The table below lists the net spin moments per atom of 14 crystals of two elements, as calculated with LDA in FLEUR. Relaxation of the crystal structures had been carried out beforehand with PBE. No calculation enters the mean atomic mass, which is determined by the formula of each crystal.

\begin{tabular}{lrr}
\hline
crystal & mean atomic mass (u) & net moment per atom (μB) \\
\hline
GdCu (CsCl type) & 110.4 & 3.54 \\
CuRh (WC type) & 83.2 & 0.00 \\
ErSb (rock salt) & 144.5 & 1.32 \\
FeCo3 (P4/mmm) & 58.2 & 1.77 \\
Fe3Sn (P6\_3/mmc) & 71.6 & 1.64 \\
CoRu (CsCl type) & 80.0 & 0.76 \\
Co2Cu (I4/mcm) & 60.5 & 1.10 \\
MnTe (R-3m) & 91.3 & 0.00 \\
CoPt (R-3m) & 127.0 & 1.06 \\
VO2 (P4\_2/mnm) & 27.6 & 0.30 \\
Co2Ir (C2/m) & 103.4 & 0.98 \\
FePt3 (Pmmm) & 160.3 & 0.89 \\
Ni3Ir (R-3m) & 92.1 & 0.39 \\
FeSe (NiAs type) & 67.4 & 0.00 \\
\hline
\end{tabular}

No consistent relation between the mean atomic mass and the net spin moment per atom can be seen in these data.